### The calculated substitution energy, distance to the site's neighbours and change in volume per atom of a set of point defects in crystals that contain barium

For each of 11 point defects in crystals that contain barium, the table gives the substitution energy, distance to the site's neighbours and change in volume per atom, computed with PBE using the VASP code.

```
crystal	crystal structure	defect	substitution energy (eV)	mean distance to neighbours (Å)	change in volume (%)
BaCuRuAs2	I-4m2	La-doped, cell of 25 atoms	-0.1	3.357	-2.5
BaSnO3	cubic perovskite	K-doped, cell of 40 atoms	4.1	3.015	-0.2
Ba3Zr2HfO9	P-3m1	Sr-doped, cell of 30 atoms	0.2	2.960	-0.6
BaZnSbF	P4/nmm	In-doped, cell of 32 atoms	0.3	2.887	1.7
BaZr2PbO6	Pmm2	Lu-doped, cell of 40 atoms	1.4	2.856	-0.6
BaSi2	P4_132	Sb-doped, cell of 24 atoms	0.1	2.749	3.2
BaSrAl8	C2/m	Zn-doped, cell of 30 atoms	-0.2	2.649	-0.5
Ba3N	P6_3/mcm	Sr-doped, cell of 24 atoms	0.0	2.637	-1.3
BaPtSb	P-6m2	Fe-doped, cell of 24 atoms	1.8	2.577	0.1
BaRu2As2	I4/mmm	Si-doped, cell of 25 atoms	0.2	2.352	-0.6
BaTi2As2O	P4/mmm	N-doped, cell of 24 atoms	2.3	2.002	-0.3
```

There is no obvious pattern linking the change in volume per atom to the distance to the site's neighbours in this set. La-doped BaCuRuAs2 has the largest distance to the site's neighbours in the table, 3.357 Å, and N-doped BaTi2As2O the smallest distance to the site's neighbours, 2.002 Å.